**Films with (110) faces: minimum direct gap and electron affinity**

The table lists 9 films with (110) faces with their minimum direct gap and electron affinity. All values were calculated with PBEsol in CP2K 2026.2. The structures were relaxed beforehand with r2SCAN.

| crystal | crystal structure | film | minimum direct gap (eV) | electron affinity (eV) |
|---|---|---|---|---|
| TiSnS4(110) | Imma | 7.5 Å | 0.6 | 5.7 |
| TlPbI3(110) | Cmcm | 4.4 Å | 1.7 | 4.4 |
| AlAs(110) | zinc blende | 8.0 Å | 1.6 | 4.3 |
| CdPb4Te5(110) | I4/m | 7.1 Å | 1.0 | 3.4 |
| HfSi2C3(110) | Cmc2_1 | 14.9 Å | 0.4 | 3.3 |
| Sr2HfSiO6(110) | Fm-3m | 5.5 Å | 1.6 | 3.3 |
| CuSi2N3(110) | Cmc2_1 | 14.2 Å | 2.0 | 2.6 |
| HfO2(110) | I4_1/amd | 7.0 Å | 3.5 | 2.4 |
| Li2SiO3(110) | Cmc2_1 | 14.0 Å | 4.4 | 1.4 |

The electron affinity ranges from 1.4 eV for Li2SiO3(110) to 5.7 eV for TiSnS4(110). Here minimum direct gap and electron affinity mostly move in opposite directions. A larger minimum direct gap usually comes with a smaller electron affinity. Compare TlPbI3(110) and HfSi2C3(110). TlPbI3(110) has the larger minimum direct gap, 1.7 eV against 0.4 eV. But its electron affinity, 4.4 eV, is larger than the 3.3 eV of HfSi2C3(110). Take the averages. The 3 crystals that contain oxygen come to 2.4 eV in electron affinity, and the rest to 4.0 eV.